### Crystals of two elements, calculated volume per atom, density of states near the Fermi level and formation energy

This page collects calculated volume per atom, density of states near the Fermi level and formation energy for 9 crystals of two elements. The calculations were carried out in Quantum ESPRESSO at the PBE+D2 level.

<table>
<tr><th>crystal</th><th>structure</th><th>volume per atom (Å³)</th><th>DOS within 0.2 eV of the Fermi level (states/eV per atom)</th><th>formation energy (eV/atom)</th></tr>
<tr><td>NbMo</td><td>P2/m</td><td>16.843</td><td>0.638</td><td>−0.066</td></tr>
<tr><td>NbMo</td><td>Cmmm</td><td>16.802</td><td>0.641</td><td>−0.078</td></tr>
<tr><td>Co2Te3</td><td>R-3</td><td>20.567</td><td>0.729</td><td>−0.089</td></tr>
<tr><td>NbMo</td><td>CsCl type</td><td>16.817</td><td>0.586</td><td>−0.125</td></tr>
<tr><td>MoN</td><td>rock salt</td><td>10.094</td><td>0.840</td><td>−0.173</td></tr>
<tr><td>Cr2Te3</td><td>R-3</td><td>24.761</td><td>0.303</td><td>−0.194</td></tr>
<tr><td>Mg4N</td><td>Pm-3m</td><td>16.119</td><td>0.362</td><td>−0.231</td></tr>
<tr><td>MoN</td><td>WC type</td><td>9.923</td><td>0.535</td><td>−0.452</td></tr>
<tr><td>ZrSi</td><td>Pnma</td><td>17.320</td><td>0.266</td><td>−0.953</td></tr>
</table>

In general, the density of states near the Fermi level is higher where the formation energy is higher. NbMo (P2/m) and MoN (rock salt) go against this. Although the formation energy of NbMo (P2/m) (−0.066 eV/atom) is higher than that of MoN (rock salt) (−0.173 eV/atom), a lower density of states near the Fermi level is obtained for NbMo (P2/m): 0.638 states/eV per atom against 0.840 states/eV per atom.

A mean density of states near the Fermi level of 0.648 states/eV per atom is found for the 5 crystals that contain molybdenum, compared with 0.415 states/eV per atom for the rest. Among the listed crystals, the density of states near the Fermi level is highest for MoN (rock salt), at 0.840 states/eV per atom, and lowest for ZrSi, at 0.266 states/eV per atom.